In the table, calculated values of the bulk modulus, formation energy and estimated Vickers hardness are given for 14 crystals of space group R3m that contain phosphorus. The calculations were performed with UPET 0.3.1 at the PET-MAD-S 1.6 level.

```
crystal      bulk modulus (GPa)  formation energy (eV/atom)  estimated Vickers hardness (GPa)
GaIn3Sb3P                 48.20                       −0.23                                 4
In5As4P                   57.28                       −0.38                                 4
Ga4SbAs2P                 62.17                       −0.37                                 6
Ga5As4P                   65.57                       −0.45                                 6
AlIn6P7                   66.81                       −0.41                                 5
Ga5SbAsP3                 67.92                       −0.40                                 6
Al5As4P                   69.96                       −0.63                                 6
Al3In2AsP4                70.53                       −0.55                                 6
Al3Ga2As3P2               71.16                       −0.58                                 6
Al5As3P2                  71.90                       −0.66                                 6
Al5As2P3                  74.82                       −0.68                                 7
Al3GaInP5                 76.19                       −0.60                                 7
AlB4As2P3                121.91                       −0.23                                15
B4As2PN                  169.80                       −0.05                                13
```

The highest bulk modulus in the table is found for B4As2PN (169.80 GPa), and the lowest for GaIn3Sb3P (48.20 GPa). Crystals with a higher bulk modulus tend to have a higher estimated Vickers hardness as well. AlIn6P7 goes against this: its bulk modulus is higher than that of Ga4SbAs2P (66.81 GPa against 62.17 GPa), yet its estimated Vickers hardness is lower (5 GPa against 6 GPa). In the series Al5As4P 69.96 GPa, Ga5As4P 65.57 GPa, In5As4P 57.28 GPa, where a single element is replaced by the next element down its group, the bulk modulus falls at each step.